We ran PBE calculations in the unnamed code for 15 point defects in crystals that contain copper, and the table gives their outward shift of the neighbours, density of states near the Fermi level and maximum shift of a host atom.

| crystal | crystal structure | defect | mean outward shift of neighbours (Å) | DOS within 0.4 eV of the Fermi level (states/eV per atom) | max. shift of a host atom (Å) |
|---|---|---|---|---|---|
| CuO | P4_2/mmc | O vacancy, cell of 31 atoms | −0.13 | 0.590 | 0.137 |
| FeCuIr4Se8 | F-43m | Fe-on-Ir antisite, cell of 28 atoms | −0.05 | 0.570 | 0.086 |
| Al2CoCu | P4/mmm | Cu-on-Co antisite, cell of 32 atoms | 0.04 | 0.383 | 0.041 |
| Y3ScCu4 | Im-3m | Y-on-Cu antisite, cell of 32 atoms | 0.17 | 0.855 | 0.179 |
| ZnNiCu2 | P4/mmm | Zn-on-Ni antisite, cell of 32 atoms | 0.03 | 0.347 | 0.065 |
| LuCu5 | F-43m | Cu vacancy (16-fold site), cell of 23 atoms | 0.02 | 0.468 | 0.030 |
| GaInCuO4 | R3m | Ga vacancy, cell of 27 atoms | 0.19 | 0.307 | 0.302 |
| Ni3Cu2AgSn2 | Cmmm | Sn-on-Cu antisite (next to 8 Ni and 4 Sn), cell of 32 atoms | 0.04 | 0.495 | 0.219 |
| Co2Cu | I4/mmm | Cu-on-Co antisite, cell of 27 atoms | 0.02 | 0.963 | 0.025 |
| LaCu2Ge2 | I4/mmm | La-on-Cu antisite, cell of 25 atoms | 0.31 | 0.322 | 0.313 |
| CuAg11Sn4 | Fmm2 | Sn vacancy (site 1 of 2), cell of 31 atoms | −0.06 | 0.287 | 0.105 |
| CuAuSn2 | P-6m2 | Cu-on-Sn antisite (next to 3 Au and 3 Cu), cell of 32 atoms | −0.09 | 0.369 | 0.131 |
| Cu3AuSn4 | P2/m | Au vacancy, cell of 31 atoms | −0.14 | 0.377 | 0.174 |
| Al3NiCu2 | P2/m | Al vacancy (site 4 of 4), cell of 23 atoms | −0.04 | 0.270 | 0.166 |
| Cu6SeS5 | P3m1 | S vacancy (site 1 of 5), cell of 35 atoms | 0.40 | 0.406 | 0.595 |

Knowing the maximum shift of a host atom of a crystal in this table tells little about its density of states near the Fermi level. No crystal here exceeds the density of states near the Fermi level of the Cu-on-Co antisite in Co2Cu, which is 0.963 states/eV per atom, and none falls below that of the Al vacancy in Al3NiCu2, which is 0.270 states/eV per atom.